We calculated the shear modulus and mean nearest-neighbour distance of 10 crystals that contain boron with SevenNet-0, using SevenNet, and collect the results in the table below.

```
crystal	structure	shear modulus (GPa)	mean nearest-neighbour distance (Å)
Ti6GaBSb	P-6	42.4	2.5496
Ag6Si2B	P-62m	5.4	2.5446
Al4BSb3As2	Cm	23.2	2.3885
TlCu2BSe4	I-4	12.7	2.2712
Al2In2BP5	Cm	29.6	2.2675
Al4B4Sb2AsP5	P1	31.9	2.1386
GaB3P4	P-43m	41.9	2.0370
Mn4AlGaB4	C2/m	63.3	2.0047
Sc3MnBC3	Cm	61.9	1.8986
B2PN	I-42d	81.8	1.6986
```

In general, the shear modulus decreases as the mean nearest-neighbour distance increases, so that a larger mean nearest-neighbour distance mostly goes with a lower shear modulus. This trend is not without exceptions. Ti6GaBSb has a larger mean nearest-neighbour distance than TlCu2BSe4 (2.5496 Å against 2.2712 Å), yet its shear modulus is higher (42.4 GPa against 12.7 GPa). Among the crystals considered, B2PN has the highest shear modulus (81.8 GPa), whereas Ag6Si2B has the lowest shear modulus (5.4 GPa). A comparison of Ti6GaBSb and Ag6Si2B reveals a clear difference in shear modulus (42.4 GPa and 5.4 GPa) despite nearly equal values of the mean nearest-neighbour distance (2.5496 Å and 2.5446 Å).